Crystals that contain oxygen: effective hole mass, effective electron mass and band gap

The effective hole mass, effective electron mass and band gap tabulated here were calculated for 6 crystals that contain oxygen. The calculations used LDA and were run in CP2K. Each structure had already been relaxed with PBE+D3(BJ), and these calculations were performed on the resulting geometries.

| crystal | hole mass (mₑ) | electron mass (mₑ) | band gap (eV) |
|---|---|---|---|
| V2O5 (Pmmn) | 3.068 | 2.788 | 1.716 |
| Hg6Si2O7 (C2/m) | 0.737 | 0.656 | 1.204 |
| Na2Tl2Br2O (I4/mmm) | 0.470 | 0.607 | 0.493 |
| TiPb9O11 (P4) | 1.585 | 0.449 | 1.591 |
| ZnSnO2 (P2_1/m) | 1.418 | 0.395 | 0.893 |
| MgSn5O6 (Pm) | 0.993 | 0.365 | 0.576 |

At 1.716 eV, the band gap of V2O5 exceeds that of every other entry, and at 0.493 eV, the band gap of Na2Tl2Br2O is below all the rest. As a rule, though not without exceptions, the crystals with a larger effective hole mass are also those with a larger band gap. An exception is ZnSnO2 compared with Hg6Si2O7: although the effective hole mass of ZnSnO2 is larger (1.418 mₑ against 0.737 mₑ), its band gap is smaller (0.893 eV against 1.204 eV). Band gaps calculated with LDA are usually smaller than measured ones.